# Table of change in volume per atom and gap between filled and empty levels for point defects in crystals that contain oxygen

This table covers 8 point defects in crystals that contain oxygen. For each, it gives the change in volume per atom and gap between filled and empty levels. We calculated them with PBEsol in the unnamed code.

| crystal | crystal structure | defect | change in volume (%) | gap between filled and empty levels (eV) |
|---|---|---|---|---|
| ZnAl2O4 | spinel | P-doped, cell of 28 atoms | 5.480 | 0.000 |
| SiO2 | rutile | Ir-doped, cell of 48 atoms | 2.319 | 0.053 |
| Ta2O5 | Pmmn | 10% Si | 9.823 | 0.000 |
| Ba3Nb2O8 | R-3m | 3.12% S | 1.740 | 4.038 |
| LiNbO3 | R-3 | Hg-doped, cell of 40 atoms | 4.817 | 0.029 |
| BaTiO3 | Amm2 | 8.33% Zr | 1.179 | 2.190 |
| ZnO | zinc blende | 6.25% Pb | 3.563 | 1.270 |
| BaSn2PbO6 | Amm2 | 8.33% F | 5.245 | 0.000 |

There is an inverse trend between the change in volume per atom and the gap between filled and empty levels. Crystals with a larger change in volume per atom mostly show a smaller gap between filled and empty levels. Ba3Nb2O8 with 3.12% S and BaTiO3 with 8.33% Zr go against this trend. Ba3Nb2O8 with 3.12% S has the larger change in volume per atom of the two, 1.740 % against 1.179 %. Yet its gap between filled and empty levels is larger: 4.038 eV against 2.190 eV.